## The band gap, density and mean nearest-neighbour distance of crystals that contain oxygen from calculation

This table holds calculated band gap, density and mean nearest-neighbour distance for 11 crystals that contain oxygen. The calculations used r2SCAN and were run in VASP. I did not calculate the mean atomic mass. It comes directly from the chemical formula.

<table>
<tr><th>crystal</th><th>structure</th><th>mean atomic mass (u)</th><th>band gap (eV)</th><th>density (g/cm³)</th><th>mean nearest-neighbour distance (Å)</th></tr>
<tr><td>PtSnO2</td><td>R-3m</td><td>86</td><td>0.0</td><td>9.77</td><td>2.087</td></tr>
<tr><td>PbO</td><td>CsCl type</td><td>112</td><td>0.0</td><td>11.51</td><td>2.755</td></tr>
<tr><td>V2AlO4</td><td>Imma</td><td>28</td><td>0.0</td><td>4.45</td><td>1.940</td></tr>
<tr><td>Ca2SiCO6</td><td>R32</td><td>22</td><td>4.5</td><td>2.73</td><td>1.609</td></tr>
<tr><td>GeCO4</td><td>I-4</td><td>25</td><td>5.3</td><td>3.74</td><td>1.454</td></tr>
<tr><td>Sr2TiCrO6</td><td>Fm-3m</td><td>37</td><td>0.0</td><td>5.33</td><td>2.083</td></tr>
<tr><td>TiVO4</td><td>Pnc2</td><td>27</td><td>0.0</td><td>4.52</td><td>1.875</td></tr>
<tr><td>Mg2ZrTiO6</td><td>I4mm</td><td>28</td><td>3.5</td><td>3.50</td><td>1.919</td></tr>
<tr><td>TiTaV2O8</td><td>Pm</td><td>38</td><td>0.0</td><td>5.96</td><td>1.918</td></tr>
<tr><td>SrLaScO4</td><td>I4mm</td><td>48</td><td>3.8</td><td>5.43</td><td>2.153</td></tr>
<tr><td>Zr2AlAgO6</td><td>Pmm2</td><td>41</td><td>2.1</td><td>5.11</td><td>1.989</td></tr>
</table>

Of the crystals in the table, PbO has the largest mean nearest-neighbour distance, at 2.755 Å, and GeCO4 has the smallest mean nearest-neighbour distance, at 1.454 Å. The mean nearest-neighbour distance and the mean atomic mass tend to move together in this set: crystals with a larger mean nearest-neighbour distance usually have a higher mean atomic mass. V2AlO4 does not follow this: its mean nearest-neighbour distance is larger than that of TiTaV2O8 (1.940 Å against 1.918 Å), yet its mean atomic mass is lower (28 u against 38 u). The mean nearest-neighbour distance hardly differs between PtSnO2 (2.087 Å) and Sr2TiCrO6 (2.083 Å), while the mean atomic mass does: 86 u against 37 u.